**Crystals that contain titanium compared by maximum zone-centre phonon frequency without LO shift, mean nearest-neighbour distance, minimum optical phonon frequency and Young's modulus**

The table covers 17 crystals that contain titanium. For each one it lists the maximum zone-centre phonon frequency without LO shift, mean nearest-neighbour distance, minimum optical phonon frequency and Young's modulus, as calculated in UPET with PET-OMat-S.

```
crystal     structure  max. phonon at Γ, no LO shift (cm⁻¹)  mean nearest-neighbour distance (Å)  min. optical phonon at Γ (cm⁻¹)  Young's modulus (GPa)
Ti2AlGa          Pmmm                                305.20                                2.807                              135                    157
TiV2W         Heusler                                254.94                                2.683                              166                     93
YTi2Si2         P-3m1                                335.76                                2.630                              129                     78
TiMoSe2         P-3m1                                238.80                                2.585                              142                    174
TiTaSi3Ge          C2                                388.94                                2.577                              135                    261
Ti2VMoSi4        Pmm2                                422.06                                2.569                              125                    171
TiNbSi4          F222                                415.16                                2.551                              192                    280
Ti2NiIrGe2     Pmn2_1                                295.06                                2.504                               70                    187
Zr2Ti3N5         Immm                                562.16                                2.164                              130                    355
HfTiB2         P2_1/m                                709.19                                2.132                              151                    363
TiMoN2           R-3m                                525.21                                2.126                             −123                    259
TiV2MoN4         P3m1                                651.96                                2.093                              141                    547
HfTi3CrN5        I4mm                                585.33                                2.084                               94                    350
Ti3CrCN3           Pm                                690.16                                2.075                              231                    416
HfTiCrN3         I4mm                                630.60                                2.060                              116                    327
TiNbCr2N2        P4mm                                584.04                                2.041                              154                    365
CaTi2PbO6        Pmm2                                765.30                                1.974                               76                     93
```

The mean nearest-neighbour distance runs from 1.974 Å for CaTi2PbO6 up to 2.807 Å for Ti2AlGa. As a rule, the crystals with a higher maximum zone-centre phonon frequency without LO shift have a smaller mean nearest-neighbour distance, though the rule is not strict. The tendency does not hold everywhere. Take HfTiB2 and TiNbCr2N2: HfTiB2 has the higher maximum zone-centre phonon frequency without LO shift, 709.19 cm⁻¹ against 584.04 cm⁻¹, but its mean nearest-neighbour distance of 2.132 Å is larger than the 2.041 Å of TiNbCr2N2. Whenever the phonon table shows a negative frequency, keep in mind that it is really an imaginary one. Its presence means that this form of the structure is not stable.